### Volume per atom and Drude plasma energy across crystals that contain tungsten

The table below lists the calculated volume per atom and Drude plasma energy of 8 crystals that contain tungsten. All values were obtained with PBE in VASP.

| crystal | structure | volume per atom (Å³) | Drude plasma energy (eV) |
|---|---|---|---|
| WSi2C3 | P3m1 | 11.3 | 2.77 |
| Co2RhW | P4/mmm | 12.6 | 3.98 |
| TiWC | R3m | 12.8 | 3.03 |
| PtIrW2 | Pmm2 | 15.3 | 5.24 |
| Re2W | I4/mmm | 15.5 | 8.67 |
| TiAl2W | I4/mmm | 15.6 | 4.55 |
| AgW3 | Cu3Au type | 16.2 | 6.22 |
| TiW | Imma | 16.3 | 5.20 |

There is a general tendency for the volume per atom to be larger where the Drude plasma energy is higher. One departure from the rule concerns Re2W and TiW. Although Re2W has the higher Drude plasma energy (8.67 eV, compared with 5.20 eV), its volume per atom of 15.5 Å³ is smaller than the 16.3 Å³ of TiW. Of all the entries, Re2W shows the highest Drude plasma energy and WSi2C3 the lowest: 8.67 eV against 2.77 eV.